We calculated the densities of 8 crystals of four elements with PBE, using CP2K. The results are listed below. The mean atomic mass is not a calculated result. It follows directly from the formula. Not all of these crystals are necessarily possible to make, and calculations of this kind cannot decide this. Some exist only on paper.

```
crystal     structure  mean atomic mass (u)  density (g/cm³)
ZrNiPt2Ge4         Pm                103.82             9.97
KYPt2P2          Pmm2                 96.69             7.67
ZrHfTi2Ge4       P2/m                 82.00             7.61
ZnPbSbP          Pmm2                106.33             6.02
LaYAl2O6        P-3m1                 37.78             4.85
AlGa2BAs4        P3m1                 59.62             4.62
AlIn3As2P2        R3m                 72.90             4.55
Li2NbVO6         Amm2                 25.37             3.11
```

The density ranges from 3.11 g/cm³ for Li2NbVO6 to 9.97 g/cm³ for ZrNiPt2Ge4. The density and the mean atomic mass tend to rise together: a higher density usually comes with a higher mean atomic mass.

The tendency does not hold for KYPt2P2 and ZnPbSbP. Although KYPt2P2 has a higher density (7.67 g/cm³ against 6.02 g/cm³), its mean atomic mass of 96.69 u is lower than the 106.33 u of ZnPbSbP. The volume per atom is 29.4 Å³ for ZnPbSbP and 20.9 Å³ for KYPt2P2. This difference more than makes up for the heavier atoms of ZnPbSbP, which is why ZnPbSbP has the lower density. LaYAl2O6 and AlIn3As2P2 also go against the tendency. With 4.85 g/cm³, LaYAl2O6 has a higher density than AlIn3As2P2 with 4.55 g/cm³. Its mean atomic mass is nevertheless lower: 37.78 u against 72.90 u. Density is mean atomic mass over volume per atom. The atoms of AlIn3As2P2 are heavier than those of LaYAl2O6, but the volume per atom of 26.6 Å³ against 12.9 Å³ is larger by more, so AlIn3As2P2 is less dense. The 3 crystals that contain aluminium have a mean density of 4.67 g/cm³, the others a mean of 6.88 g/cm³.